Calculations with SevenNet-0 in SevenNet 0.13.0 gave the lattice parameter a and density of 7 crystals of space group P4/nmm that contain selenium, which are collected in the table below.

```
crystal     a (Å)  density (g/cm³)
Na2Ag2TeSe  4.427              5.3
ZrSeO       3.693              6.7
SnPbSe2     4.342              6.9
ThSbSe      4.274              8.9
CuBiSeO     3.949              8.6
SmAsSe      3.974              7.1
LaCuSeO     4.069              6.7
```

- No clear relation between the density and the lattice parameter a was apparent in this table.
- The lattice parameter a ranged from 3.693 Å for ZrSeO to 4.427 Å for Na2Ag2TeSe.
- Averaged over the 3 crystals that contain oxygen, the lattice parameter a was 3.904 Å, and over the remaining ones 4.254 Å.